This table collects calculated static permittivity, Debye temperature and effective electron mass for 8 crystals that contain germanium, obtained with PBE in VASP.

| crystal | static relative permittivity | elastic Debye temperature (K) | electron mass (mₑ) |
|---|---|---|---|
| HfGeO4 (I-4m2) | 13.5 | 419.8 | 0.512 |
| LaTaGe2O8 (I-4m2) | 19.7 | 447.8 | 0.410 |
| ZrGeO4 (P2_1) | 22.1 | 472.7 | 0.525 |
| HfGeO4 (Pc) | 16.7 | 498.9 | 0.530 |
| Mg2GeO4 (P-3m1) | 9.0 | 575.9 | 0.371 |
| Hf2SiGeO8 (Immm) | 23.2 | 582.4 | 0.392 |
| MgZnSiGeO6 (R3) | 13.7 | 624.6 | 0.324 |
| ZrGeO4 (Pmn2_1) | 24.1 | 628.4 | 0.379 |

- Among these crystals, the Debye temperature is highest for ZrGeO4 (Pmn2_1) (628.4 K) and lowest for HfGeO4 (I-4m2) (419.8 K).
- The effective electron mass tends to fall as the Debye temperature rises across the table.
- HfGeO4 (Pc) and HfGeO4 (I-4m2) are one exception to this tendency: HfGeO4 (Pc) has the higher Debye temperature (498.9 K against 419.8 K), yet its effective electron mass is larger (0.530 mₑ against 0.512 mₑ).

The calculations say nothing about whether each crystal can actually be made. Several of them are hypothetical.